**Crystals that contain tungsten: calculated band gaps**

Using HSE06 as implemented in VASP 6.6.1, we computed the band gaps of 7 crystals that contain tungsten. The table below summarizes these values. Before these calculations, the structures had been relaxed with r2SCAN. Unlike the other columns, the mean atomic mass comes from the formula rather than from the calculations.

```
crystal    structure  band gap (eV)  mean atomic mass (u)
WSe3O12          R-3          2.493                 38.30
W2MoO9          Cmmm          1.136                 50.64
W3MoO12         I4mm          1.441                 52.47
MgZn3W4N8       C2/m          1.084                 66.74
W2MoSi6         C222          0.360                 70.24
HfWO4          P2_13          0.000                 71.05
HfW3O8          C222          0.000                 71.50
```

As a rule, though not without exceptions, a higher mean atomic mass goes along with a smaller band gap in this set. An exception is W3MoO12: its mean atomic mass is higher than that of W2MoO9 (52.47 u against 50.64 u), yet its band gap is larger (1.441 eV against 1.136 eV).